Here you will find 13 films with (001) faces that contain germanium with their ionisation energy, electron affinity and band gap, each value calculated using HSE06@PBE as implemented in GPAW 26.7.0. The geometries used here come from an earlier relaxation with PBE, not with the method that produced the tabulated values.

```
crystal,crystal structure,film,ionisation energy (eV),electron affinity (eV),band gap (eV)
GeSnO4(001),P2_1/c,7.5 Å,8.74,6.598,2.137
Si3GeO8(001),Immm,9.2 Å,8.86,4.905,3.959
ZrGeSO3(001),–,"11 Å, S at the surface",6.72,4.364,2.353
MgGeO3(001),C2/m,17.8 Å,8.38,4.281,4.099
SiGeO4(001),P2_1/c,9.4 Å,8.51,4.064,4.442
Ga2Ge2O7(001),C2/c,4.6 Å,8.26,3.783,4.474
SiGe2(001),Cmcm,"16.4 Å, H-capped",4.55,3.731,0.817
Si2Ge(001),C2/c,"12.9 Å, H-capped",4.78,3.515,1.263
SiGeN2O(001),P2_1,9.7 Å,7.42,3.461,3.959
Si4Ge(001),C2/m,"8.3 Å, H-capped",5.44,3.259,2.179
K2Au2GeSe4(001),Fddd,11.8 Å,5.55,3.213,2.334
SiGe4(001),C2/m,"5.5 Å, H-capped",5.58,2.829,2.748
SrCaGe(001),Pnma,9.2 Å,2.72,2.288,0.429
```

The ionisation energy mostly follows the electron affinity. Crystals whose electron affinity is larger generally show a higher ionisation energy. There are exceptions, SiGe2(001) among them. Its electron affinity (3.731 eV) is larger than that of SiGe4(001) (2.829 eV), while its ionisation energy (4.55 eV) is lower than that of SiGe4(001) (5.58 eV). The same kind of exception appears for ZrGeSO3(001) and SiGeO4(001). The electron affinity of ZrGeSO3(001) is larger (4.364 eV against 4.064 eV for SiGeO4(001)), and still its ionisation energy is lower, with 6.72 eV compared with 8.51 eV. Ga2Ge2O7(001) and SiGe2(001) are almost equal in electron affinity, at 3.783 eV and 3.731 eV. In ionisation energy they are clearly apart, at 8.26 eV and 4.55 eV.